For 11 films with (001) faces that contain palladium, the surface energy and mean nearest-neighbour distance listed here come from calculations with MEAM, carried out in LAMMPS 22 Jul 2025.

```
crystal      crystal structure    film  surface energy (J/m²)  mean nearest-neighbour distance (Å)
Pd(001)                    fcc   5.9 Å                   1.74                                 2.72
Ti2Pd3(001)               Cmcm   6.8 Å                   2.17                                 2.67
AlPd8(001)              I4/mmm   7.7 Å                   1.75                                 2.66
NiPd(001)                 C2/m  17.3 Å                   1.78                                 2.58
V4Pd5(001)              I4/mmm   3.7 Å                   2.28                                 2.58
CoPd(001)                 C2/m  13.1 Å                   2.03                                 2.57
Co2Pd(001)                Immm   7.9 Å                   2.11                                 2.53
Ni3Pd2(001)               Immm  20.3 Å                   1.82                                 2.53
Co3Pd2(001)               C2/m   8.2 Å                   2.19                                 2.53
Ni5Pd(001)                P2/m  18.3 Å                   1.64                                 2.51
Ni4Pd(001)                C2/m  15.9 Å                   2.00                                 2.50
```

Comparing the mean nearest-neighbour distance with the surface energy reveals no obvious pattern among these crystals.